# Computed volume per atom and density of states near the Fermi level for crystals that contain germanium

Here we summarize PBE calculations in the unnamed plane-wave code of the volume per atom and density of states near the Fermi level for 14 crystals that contain germanium. The column with the mean atomic mass needs no calculation, since it follows from the formula.

```
crystal     structure  volume per atom (Å³)  DOS within 0.2 eV of the Fermi level (states/eV per atom)  mean atomic mass (u)
Ge2Sn           P-3m1                 28.05                                                       0.10                  88.0
Si3Ge5Sn2         R3m                 25.05                                                       0.06                  68.5
Si2GeSn           R3m                 24.82                                                       0.06                  61.9
Si3Ge4Sn2C       Imm2                 22.00                                                       0.12                  62.4
GeSn4C3           R3m                 19.31                                                       0.20                  72.9
VGaGe2         P6_3mc                 18.57                                                       0.66                  66.5
Pd2SiGe        Pmc2_1                 15.83                                                       0.25                  78.4
ZrSi3Ge2C2       P3m1                 15.33                                                       0.34                  43.1
MgCd2GeO4        P3m1                 15.19                                                       0.11                  48.2
TiSiGe           C2/c                 15.15                                                       0.37                  49.5
TiWSi2Ge2        Amm2                 14.82                                                       0.39                  72.2
Ti2Si3Ge           C2                 14.66                                                       0.38                  42.1
TaSi3Ge2C2         Pm                 14.63                                                       0.18                  54.3
Cr3Co3Ge2       P-6m2                 11.66                                                       1.16                  59.8
```

Of all the crystals listed, Ge2Sn has the largest volume per atom (28.05 Å³) and Cr3Co3Ge2 the smallest (11.66 Å³). On the whole, a higher density of states near the Fermi level goes with a smaller volume per atom, but not in every case.

The trend does not hold for VGaGe2 and TaSi3Ge2C2. With 0.66 states/eV per atom against 0.18 states/eV per atom, VGaGe2 has the higher density of states near the Fermi level, and still its volume per atom, at 18.57 Å³, is larger than that of TaSi3Ge2C2, at 14.63 Å³. Taking only the 5 crystals that contain tin, the mean volume per atom is 23.85 Å³. The remaining crystals average 15.09 Å³.